The table below lists the gap between filled and empty levels and substitution energy of 6 point defects in crystals that contain chlorine, all calculated with PBE+D3(BJ) in the unnamed code.

| crystal | crystal structure | defect | gap between filled and empty levels (eV) | substitution energy (eV) |
|---|---|---|---|---|
| ZrPCl | P3m1 | S-doped, +2.4% biaxial strain in the (0001) plane, cell of 27 atoms | 0.00 | 1.301 |
| MgZnCl4 | C2/m | In-doped, +1.6% biaxial strain in the (100) plane, cell of 36 atoms | 0.25 | 3.556 |
| CaCl2 | R-3m | Br-doped, cell of 48 atoms | 5.09 | 0.416 |
| CdCl2 | P-4m2 | Cu-doped, cell of 24 atoms | 0.31 | 2.238 |
| Zr2TiSnN4Cl4 | Fmm2 | Ta-doped, cell of 36 atoms | 0.00 | 1.371 |
| Cd2BrCl3 | P3m1 | S-doped, cell of 24 atoms | 0.00 | 2.390 |

In-doped MgZnCl4 tops the list for substitution energy with 3.556 eV, while Br-doped CaCl2 comes last with 0.416 eV. Whatever connection there may be between substitution energy and gap between filled and empty levels, it does not show up in these numbers.

All defects here are neutral, and their energies refer to atoms exchanged with the pure elements.